The following table gives the volume per atom, formation energy and minimum direct gap of 15 crystals that contain oxygen, as calculated in VASP 6.6.1 with PBEsol. No calculation was needed for the mean atomic mass, since it follows from the formula.

```
crystal             volume per atom (Å³)  formation energy (eV/atom)  mean atomic mass (u)  minimum direct gap (eV)
Ca2ZrSnO6 (Pmm2)                  13.663                      −2.761                    39                    3.032
Ca2HfGeO6 (P4/mmm)                12.050                      −2.831                    43                    2.764
CaMnO3 (I4/mcm)                   10.118                      −2.404                    29                    0.501
Zn2SnO3 (Cm)                      14.581                      −1.313                    50                    1.301
WMoO6 (P6/mmm)                    14.988                      −2.071                    47                    0.231
Lu2MgO4 (I4/mmm)                  11.421                      −3.101                    63                    3.300
Ca2PH3O6 (P-62m)                  10.236                      −2.031                    18                    1.289
TiSnO4 (Pmn2_1)                   11.282                      −2.436                    38                    1.810
Ba3ZrTi2O9 (Pmm2)                 13.414                      −3.305                    50                    2.494
ZrGeO4 (Cmmm)                     11.134                      −2.561                    38                    1.345
W3MoO12 (Cm)                      13.956                      −2.163                    52                    1.079
W3MoO12 (Pmm2)                    13.933                      −2.155                    52                    0.331
K2SrSb2O7 (I4/mmm)                14.284                      −1.924                    43                    0.936
GaCuSi2O6 (C2/c)                  13.663                      −2.203                    29                    2.195
SrZrSnPbO6 (I-4)                  13.605                      −2.472                    60                    3.337
```

The formation energy and the minimum direct gap mostly move in opposite directions. A crystal with a higher formation energy usually has a smaller minimum direct gap. Compare Zn2SnO3 and CaMnO3: the formation energy is higher for Zn2SnO3 (−1.313 eV/atom as opposed to −2.404 eV/atom), yet the minimum direct gap of Zn2SnO3 is larger, at 1.301 eV against 0.501 eV.

Although TiSnO4 and SrZrSnPbO6 share almost the same formation energy (−2.436 eV/atom against −2.472 eV/atom), the minimum direct gap of TiSnO4 is 1.810 eV and that of SrZrSnPbO6 is 3.337 eV. The largest minimum direct gap in the table belongs to SrZrSnPbO6 (3.337 eV), and the smallest belongs to WMoO6 (0.231 eV). Averaged over the 3 crystals that contain molybdenum, the minimum direct gap is 0.547 eV, compared with 2.025 eV for the rest.